For 8 crystals of space group I4/mmm that contain silver, the elastic constant C12, mean nearest-neighbour distance and elastic constant C11 were calculated with SevenNet-l3i5 using SevenNet, and the results are given below.

```
crystal   C12 (GPa)  mean nearest-neighbour distance (Å)  C11 (GPa)
Co4Cu3Ag        177                               2.5482        207
LiTlAg2          46                               2.9917         63
Ag3W            142                               2.8872        184
Co2NiAg         179                               2.5985        236
Ag2BC2          133                               1.7822        146
Ag8Sn            70                               2.9276        104
CaAg2P2          41                               2.5667        100
AlAg2            97                               2.7915         88
```

Of all entries, Co2NiAg has the highest elastic constant C11 (236 GPa) and LiTlAg2 the lowest (63 GPa). A higher elastic constant C12 is, as a rule, accompanied by a higher elastic constant C11. Compare LiTlAg2 and CaAg2P2: the elastic constant C12 is 46 GPa for LiTlAg2 and 41 GPa for CaAg2P2, while the elastic constant C11 is 63 GPa and 100 GPa. So the crystal with the higher elastic constant C12 here has the lower elastic constant C11.